# Table: Fermi velocity and density of states near the Fermi level for crystals of three elements

This table holds the Fermi velocity and density of states near the Fermi level for 13 crystals of three elements. None of it is measured: the numbers were computed with LDA, using GPAW. Before these calculations, all structures had been relaxed with PBE+D3(BJ). The mean atomic mass column is taken from the formula, not from any of the runs.

| crystal | mean atomic mass (u) | mean Fermi velocity (×10⁵ m/s) | DOS within 0.2 eV of the Fermi level (states/eV per atom) |
|---|---|---|---|
| AuSbS2 (P4mm) | 96 | 10.574 | 0.2 |
| InCuO2 (P4mm) | 53 | 5.656 | 0.3 |
| PtPI (P3m1) | 118 | 5.625 | 0.4 |
| RhAsI (P3m1) | 102 | 5.140 | 0.5 |
| NbSeS (P3m1) | 68 | 4.715 | 0.6 |
| TiTeSe (P3m1) | 85 | 3.821 | 0.4 |
| TaAsCl (R3m) | 97 | 3.592 | 0.5 |
| NbAsI (P3m1) | 98 | 3.568 | 0.8 |
| NbPBr (P3m1) | 68 | 2.951 | 0.9 |
| NbBiI (P3m1) | 143 | 2.784 | 1.1 |
| NbSeS (R3m) | 68 | 2.313 | 0.9 |
| InAuO2 (P4mm) | 86 | 2.238 | 0.6 |
| TaAsBr (R3m) | 112 | 2.082 | 1.0 |

If you sort by density of states near the Fermi level, you will see the Fermi velocity fall as the density of states near the Fermi level rises for most of the crystals, though not for every one. Take NbPBr (density of states near the Fermi level 0.9 states/eV per atom, Fermi velocity 2.951 ×10⁵ m/s) and InAuO2 (density of states near the Fermi level 0.6 states/eV per atom, Fermi velocity 2.238 ×10⁵ m/s). The first has the higher density of states near the Fermi level, but its Fermi velocity is higher, which goes against the trend. Of all the entries, NbBiI has the highest density of states near the Fermi level, at 1.1 states/eV per atom, and AuSbS2 has the lowest, at 0.2 states/eV per atom.